# Crystals that contain strontium: bulk modulus, formation energy and mean nearest-neighbour distance

The table below lists the bulk modulus, formation energy and mean nearest-neighbour distance of 8 crystals that contain strontium, all calculated with PBE+D3(BJ) in CP2K.

```
crystal,structure,bulk modulus (GPa),formation energy (eV/atom),mean nearest-neighbour distance (Å)
Ba2SrPbO,P4/mmm,38.63,-1.457,2.912
SrAu2,P6/mmm,58.44,-0.655,2.944
BaSr2PbO,P4/mmm,40.69,-1.477,2.861
Sr3PbO,Pm-3m,42.73,-1.523,2.806
SrPb3,Cu3Au type,38.15,-0.389,3.543
BaSrPb6,Fm-3m,37.39,-0.401,3.582
SrGa3,Cu3Au type,40.13,-0.235,3.159
SrSn3,Cu3Au type,43.98,-0.439,3.423
```

There is a tendency here: the higher the formation energy, the larger the mean nearest-neighbour distance. It does not hold for every pair. Compared with BaSrPb6, SrGa3 has the higher formation energy (-0.235 eV/atom against -0.401 eV/atom), yet its mean nearest-neighbour distance of 3.159 Å is smaller than the 3.582 Å of BaSrPb6. Averaged over the 3 crystals that contain oxygen, the formation energy is -1.486 eV/atom, compared with -0.424 eV/atom for the remaining crystals. Of the crystals in the table, SrGa3 has the highest formation energy, at -0.235 eV/atom, and Sr3PbO has the lowest, at -1.523 eV/atom.